### Volume per atom, elastic constant C11 and transverse speed of sound for crystals that contain magnesium

Calculated volume per atom, elastic constant C11 and transverse speed of sound of 6 crystals that contain magnesium are given below. Method: r2SCAN. Program: unnamed code.

| crystal | structure | volume per atom (Å³) | C11 (GPa) | transverse speed of sound (km/s) |
|---|---|---|---|---|
| MgInAsSe | R3m | 27.7 | 93 | 2.261 |
| Mg2Zn2SeS3 | P3m1 | 21.9 | 102 | 2.762 |
| LaMg2 | cubic Laves | 28.3 | 61 | 2.424 |
| MgAu | CsCl type | 17.5 | 111 | 1.761 |
| RbMgBi | P4/nmm | 36.0 | 49 | 1.607 |
| MgSn2P2 | R-3m | 22.4 | 108 | 2.586 |

Volume per atom and elastic constant C11 tend to move in opposite directions: where volume per atom is larger, elastic constant C11 is mostly lower. One exception: MgSn2P2, with volume per atom 22.4 Å³, has an elastic constant C11 of 108 GPa, while Mg2Zn2SeS3, with volume per atom 21.9 Å³, has 102 GPa. So MgSn2P2 has the larger volume per atom but its elastic constant C11 is higher. RbMgBi has the largest volume per atom in the table (36.0 Å³), MgAu the smallest (17.5 Å³).